We calculated the maximum atomic spin moment and maximum gap near the Fermi level of 7 point defects in crystals that contain magnesium. The method was PBE+D3(BJ). The calculations ran in VASP 6.6.1. Before these calculations, all structures were relaxed with r2SCAN.

```
crystal     crystal structure                                      defect  max. spin moment of an atom (μB)  max. gap near the Fermi level (eV)
RbMgF3       cubic perovskite                Mg vacancy, cell of 39 atoms                             0.191                                 7.5
KMgF3        cubic perovskite                Mg vacancy, cell of 39 atoms                             0.209                                 7.4
MgCdS2                   P3m1                   P-doped, cell of 36 atoms                             0.220                                 1.6
MgZn3Cd2O6                 Cm  Cd vacancy (site 1 of 2), cell of 35 atoms                             0.296                                 0.7
MgAl2H8                     –         Al vacancy, sheet, cell of 43 atoms                             0.372                                 1.6
Mg2ZnO3                  P2/m                  Au-doped, cell of 48 atoms                             0.452                                 0.8
MgSnO3                    R-3                  Cu-doped, cell of 40 atoms                             0.630                                 1.2
```

The maximum gap near the Fermi level and the maximum atomic spin moment tend to move in opposite directions. There may be exceptions. Not every pair follows the trend. For Cu-doped MgSnO3, the maximum gap near the Fermi level is 1.2 eV and the maximum atomic spin moment is 0.630 μB. For the Cd vacancy in MgZn3Cd2O6, they are 0.7 eV and 0.296 μB. So Cu-doped MgSnO3 has the larger maximum gap near the Fermi level but the larger maximum atomic spin moment. Take the 3 crystals that contain oxygen. Their maximum gaps near the Fermi level average 0.9 eV. The remaining crystals average 4.5 eV. The Mg vacancy in RbMgF3 has the largest maximum gap near the Fermi level, with 7.5 eV. The Cd vacancy in MgZn3Cd2O6 has the smallest, with 0.7 eV.